### Computed net spin moment per atom and Fermi velocity of crystals of four elements

The table lists the net spin moment per atom and Fermi velocity of 8 crystals of four elements, calculated with PBE in SIESTA. The mean atomic mass does not come from the calculations. It follows directly from the formula.

```
crystal	structure	mean atomic mass (u)	net moment per atom (μB)	mean Fermi velocity (×10⁵ m/s)
FeNiPtW	P4mm	123	0.84	3.2
ZrMnInAu	P4mm	114	0.73	3.5
MnFePdPt	P4mm	103	1.98	2.5
MnCoNiPb	F-43m	95	1.35	3.2
AlCoNiRu	F-43m	61	0.54	1.8
TiSiSnC	P3m1	52	0.05	1.9
LiMnFeNi	Pmmm	44	1.77	3.1
CaFeSO	Pmmm	36	0.83	3.4
```

Across the table, the Fermi velocity and the net spin moment per atom vary without a clear connection. The mean net spin moment per atom is 1.46 μB over the 4 crystals that contain manganese and 0.56 μB over the others. The net spin moment per atom ranges from 0.05 μB for TiSiSnC up to 1.98 μB for MnFePdPt.